# Densities of states near the Fermi level of crystals of space group Fm-3m

The values in the table are computed ones: the densities of states near the Fermi level of 14 crystals of space group Fm-3m, from HSE06 runs in the unnamed plane-wave code. The crystal structures were relaxed beforehand with r2SCAN, a different method from the one used for these values. The mean atomic mass is not a calculated property here. It is taken straight from the composition given by the formula.

```
crystal    mean atomic mass (u)  DOS within 0.2 eV of the Fermi level (states/eV per atom)
AlAg7                        98                                                       0.17
AlCu7                        59                                                       0.17
InCu6Sn                      77                                                       0.21
InAg6Sn                     110                                                       0.22
InAu6Sn                     177                                                       0.24
CuAg7                       102                                                       0.25
CuAu7                       180                                                       0.26
Al7Ag                        37                                                       0.29
LaMg3                        53                                                       0.40
Ti6AlSnC2                    46                                                       0.45
Zr6AlSnC2                    72                                                       0.47
AlIr7                       172                                                       0.71
AlRh7                        93                                                       0.82
AlPd7                        96                                                       0.90
```

The density of states near the Fermi level does not follow the mean atomic mass in any clear way across these crystals. The mean density of states near the Fermi level is 0.22 states/eV per atom among the 4 crystals that contain copper and 0.47 states/eV per atom among the rest.